### The volume per atom, formation energy and density of crystals that contain sulfur from calculations

Below, the table shows the volume per atom, formation energy and density of 10 crystals that contain sulfur, as we calculate them with PBE in VASP 6.6.1.

```
crystal      structure  volume per atom (Å³)  formation energy (eV/atom)  density (g/cm³)
Cs2Al2SO3         R-3m                 20.95                      -2.213             3.96
Ag2As2Se3S3         Cm                 26.53                       0.000             4.37
MoSn3TeS7          R3m                 25.22                      -0.327             4.41
Zr3HfS8           R-3m                 20.36                      -1.258             4.82
GeSnSeS           Pmm2                 25.16                      -0.292             4.99
ZnPbS2            P3m1                 26.97                      -0.520             5.18
Sn4SeS3          Pm-3m                 25.77                      -0.391             5.24
ZnAg2PbS4        I-42m                 24.36                      -0.258             5.25
Cd4Te2SeS          R3m                 31.94                      -0.510             5.30
Pb5Te2S3         I-4m2                 41.09                      -0.302             5.61
```

Ag2As2Se3S3 has the highest formation energy in the table (0.000 eV/atom), and Cs2Al2SO3 has the lowest formation energy (-2.213 eV/atom). For this set of crystals, knowing the volume per atom tells us little about the formation energy.